**Computed maximum zone-centre phonon frequency without LO shift, mean nearest-neighbour distance, band gap and Young's modulus for crystals of four elements**

The following table holds 14 crystals of four elements together with their maximum zone-centre phonon frequency without LO shift, mean nearest-neighbour distance, band gap and Young's modulus, all calculated by me with PBE in the unnamed plane-wave code.

| crystal | structure | max. phonon at Γ, no LO shift (cm⁻¹) | mean nearest-neighbour distance (Å) | band gap (eV) | Young's modulus (GPa) |
|---|---|---|---|---|---|
| BaMgCd4Sb4 | P2/m | 155.3 | 2.9796 | 0.000 | 32.37 |
| TiNbInC | P-6m2 | 622.0 | 2.3726 | 0.000 | 226.99 |
| TiNbV2O8 | C2/m | 712.8 | 1.9616 | 0.000 | 254.34 |
| Lu2Sc6CN | Fm-3m | 321.0 | 2.5011 | 0.000 | 73.74 |
| BaLaCu2O6 | P4/mmm | 502.0 | 2.1179 | 0.000 | 187.56 |
| Al6Sb3As2P | P31m | 389.0 | 2.5020 | 0.261 | 83.42 |
| GaAuAsCl | I2_12_12_1 | 279.5 | 2.4253 | 0.263 | 35.33 |
| Y2Sc3InN6 | C2/m | 581.1 | 2.2793 | 0.733 | 282.52 |
| Sc4AlGaN6 | C2 | 650.2 | 2.1640 | 0.782 | 316.21 |
| SrHgPI | Pmm2 | 316.0 | 2.8557 | 0.977 | 31.97 |
| La2NiSnO6 | P2_1/c | 574.9 | 2.1565 | 1.167 | 149.17 |
| ScInTeS2 | Imm2 | 351.3 | 2.5411 | 1.619 | 12.86 |
| TaAlPb2O6 | Amm2 | 697.6 | 2.0834 | 1.705 | 154.33 |
| Li2CdSiS4 | I-4 | 487.6 | 2.2801 | 3.119 | 47.81 |

Among these crystals, the Young's modulus of Sc4AlGaN6 is highest, at 316.21 GPa, while that of ScInTeS2 is lowest, at 12.86 GPa. In most cases, the crystal with the higher Young's modulus also has the higher maximum zone-centre phonon frequency without LO shift.

I note an exception in GaAuAsCl and ScInTeS2: GaAuAsCl has the higher Young's modulus (35.33 GPa, against 12.86 GPa for ScInTeS2), while its maximum zone-centre phonon frequency without LO shift of 279.5 cm⁻¹ is lower than the 351.3 cm⁻¹ of ScInTeS2. Likewise, Y2Sc3InN6 has a higher Young's modulus than TaAlPb2O6 (282.52 GPa against 154.33 GPa), but I find its maximum zone-centre phonon frequency without LO shift to be lower: 581.1 cm⁻¹ against 697.6 cm⁻¹. Split into two groups, the table gives a mean Young's modulus of 224.16 GPa for the 3 crystals that contain nitrogen and 110.56 GPa for all others. Calculations of this kind do not show whether all of these crystals can be made, and some exist only on paper.